### Table of calculated Young's modulus and electron mean free path at 300 K for crystals of two elements

The Young's modulus and electron mean free path at 300 K reported here for 8 crystals of two elements are calculated values. They were obtained with the unnamed code, using r2SCAN.

| crystal | structure | Young's modulus (GPa) | electron mean free path at 300 K (nm) |
|---|---|---|---|
| TaSi2 | P6_422 | 371.83 | 8.3 |
| NiW | P4/mmm | 283.72 | 6.1 |
| NiCu | P4/mmm | 186.62 | 19.3 |
| LiAl3 | Cu3Au type | 116.17 | 18.6 |
| PdSb | NiAs type | 95.03 | 7.6 |
| ScAg | CsCl type | 89.10 | 5.4 |
| AlAg | P-3m1 | 80.56 | 19.5 |
| ZnIn2 | fluorite | 41.27 | 11.3 |

The longest electron mean free path at 300 K in the table is found for AlAg, at 19.5 nm, and the shortest for ScAg, at 5.4 nm. A systematic dependence of the Young's modulus on the electron mean free path at 300 K cannot be identified from these data.